**A table of band gap and lattice parameter a for crystals of space group P-31m that contain oxygen**

Every value in the table below is a calculated one: VASP was used with PBEsol to obtain the band gap and lattice parameter a of 11 crystals of space group P-31m that contain oxygen.

```
crystal      band gap (eV)   a (Å)
ThHf2O6               4.55  5.4085
CaTa2O6               4.16  5.2690
In2MoO6               2.00  5.2670
La2MoO6               1.74  5.7537
Al5GaAg6O12           1.45  5.0224
CrP2O6                0.00  4.5047
Ag5Pb2O6              0.00  5.9148
BaMo2O6               0.00  5.3335
Hf6O                  0.00  5.4907
SrRu2O6               0.00  5.2469
Mn6O                  0.00  4.4974
```

The band gap and the lattice parameter a seem to vary independently in this set of crystals, with no clear pattern linking them. Of all the crystals in the table, Ag5Pb2O6 has the largest lattice parameter a, at 5.9148 Å, and Mn6O the smallest lattice parameter a, at 4.4974 Å.